Below are densities of states near the Fermi level of 7 crystals that contain tin. None of the values is measured. They were computed in CP2K with PBE. All crystal structures come from an earlier relaxation with PBEsol. The mean atomic mass is not a calculated result. It follows from the formula.

```
crystal	structure	DOS within 0.2 eV of the Fermi level (states/eV per atom)	mean atomic mass (u)
K2WSnO6	P4/mmm	0.09	47.7
SrSnBi2O6	Fm-3m	0.15	72.0
Zn3Pd3GeSn	Pm	0.29	88.3
Ca2Sn5Pb	Pmmm	0.35	110.1
Au3Pd3Sn2	R-3m	0.38	143.4
CaSn2PbSe6	P4/mmm	0.44	95.9
CuAuSn8	C222	0.44	121.0
```

Sorting by mean atomic mass roughly sorts by density of states near the Fermi level too. The crystals with a higher mean atomic mass mostly show a higher density of states near the Fermi level. Au3Pd3Sn2 goes against this trend. Its mean atomic mass is higher than that of CaSn2PbSe6, 143.4 u against 95.9 u. Yet its density of states near the Fermi level is lower, 0.38 states/eV per atom against 0.44 states/eV per atom.